I calculated the effective hole mass, density, volume per atom and effective electron mass of 9 crystals of space group I-4 with PBEsol, using VASP 6.6.1, and put the results in the table below.

| crystal | hole mass (mₑ) | density (g/cm³) | volume per atom (Å³) | electron mass (mₑ) |
|---|---|---|---|---|
| LaScTa2O8 | 1.730 | 7.624 | 12.2 | 3.511 |
| MgZnCd2Se4 | 0.256 | 5.009 | 26.1 | 0.102 |
| AlGa4N5 | 0.432 | 5.583 | 11.2 | 0.195 |
| AlGaCdS4 | 0.499 | 3.625 | 22.1 | 0.235 |
| MgAg2SnS4 | 0.360 | 4.358 | 23.2 | 0.139 |
| YTlGe2N4 | 0.958 | 7.217 | 14.2 | 0.539 |
| GeSnSe4 | 0.342 | 4.913 | 28.6 | 0.185 |
| Zn5Te4Se | 0.190 | 5.688 | 26.8 | 0.084 |
| AlGaCdSe4 | 0.311 | 4.932 | 25.3 | 0.152 |

The effective electron mass ranges from 0.084 mₑ for Zn5Te4Se up to 3.511 mₑ for LaScTa2O8. Crystals with a larger effective electron mass mostly have a larger effective hole mass as well, though not in every case. One case that doesn't fit is GeSnSe4 compared with MgAg2SnS4. The effective electron mass of GeSnSe4 is 0.185 mₑ and that of MgAg2SnS4 is 0.139 mₑ, but the effective hole mass of GeSnSe4 (0.342 mₑ) is smaller than the 0.360 mₑ of MgAg2SnS4.